## Computed density of states near the Fermi level, defect formation energy and maximum atomic spin moment for point defects in crystals that contain chromium

For this sheet I ran PBEsol calculations in VASP on 18 point defects in crystals that contain chromium. The table gives the resulting density of states near the Fermi level, defect formation energy and maximum atomic spin moment.

```
crystal,crystal structure,defect,DOS within 0.4 eV of the Fermi level (states/eV per atom),defect formation energy (eV),max. spin moment of an atom (μB)
CrMoN2,Pmm2,"Cr vacancy, cell of 31 atoms",0.544,1.067,0.0
ThCr4Al8,I4/mmm,"Th-on-Al antisite (12-fold site), cell of 26 atoms",0.756,2.063,0.0
CrAlMoC,P6_3mc,"Al-on-Mo antisite, cell of 32 atoms",0.712,0.838,0.6
CrB2,P6/mmm,"B vacancy, cell of 23 atoms",0.600,0.035,0.6
Cr3Ge,Pm-3n,"Cr vacancy, cell of 31 atoms",0.771,1.937,0.6
MnCrB2,Amm2,"Mn-on-Cr antisite, cell of 24 atoms",0.765,0.075,1.6
ThCr2Si2,I4/mmm,"Cr interstitial, cell of 26 atoms",0.830,3.192,2.0
CrO2,P4_2/mnm,"H interstitial, cell of 25 atoms",0.313,-0.718,2.2
CrSb2,I4/mcm,"Sb-on-Cr antisite, cell of 24 atoms",0.678,1.718,2.2
ZrCr2N3,I4/mmm,"C interstitial, cell of 25 atoms",0.431,2.791,2.4
Cr2CuS4,spinel,"O interstitial, cell of 29 atoms",0.379,-0.175,2.7
Cr3Se4,P-1,"Se-on-Cr antisite (site 2 of 2), cell of 28 atoms",0.491,3.086,2.8
Cr4InAgSe8,F-43m,"Ag-on-Se antisite (next to 3 Cr and 1 In), cell of 28 atoms",0.187,2.595,3.0
Cr5Te8,C2/m,"Cr interstitial, cell of 27 atoms",0.464,0.936,3.1
Cr5P4I4,P3m1,"I-on-Cr antisite (site 3 of 3), cell of 26 atoms",0.380,2.889,3.1
Cr2FeO4,spinel,"Li interstitial, cell of 29 atoms",0.259,-0.109,3.2
Mg6ZnCrO8,P4/mmm,"O vacancy (next to 2 Cr and 4 Mg), cell of 31 atoms",0.069,5.635,3.5
CrAu7,Fm-3m,"Au vacancy (next to 12 Au), cell of 31 atoms",0.356,0.511,3.7
```

The maximum atomic spin moment and the density of states near the Fermi level tend to move in opposite directions: where the maximum atomic spin moment is larger, the density of states near the Fermi level is mostly lower. The tendency does not hold for the Cr interstitial in ThCr2Si2 and the Cr vacancy in CrMoN2: although the maximum atomic spin moment of the Cr interstitial in ThCr2Si2 (2.0 μB) is larger than that of the Cr vacancy in CrMoN2 (0.0 μB), the density of states near the Fermi level of the Cr interstitial in ThCr2Si2 (0.830 states/eV per atom) is higher than that of the Cr vacancy in CrMoN2 (0.544 states/eV per atom). Likewise, the Cr interstitial in Cr5Te8 has a larger maximum atomic spin moment than the H interstitial in CrO2 (3.1 μB against 2.2 μB), but I find its density of states near the Fermi level to be higher: 0.464 states/eV per atom against 0.313 states/eV per atom.

For these neutral defects, the energies assume that atoms are exchanged with the pure elements.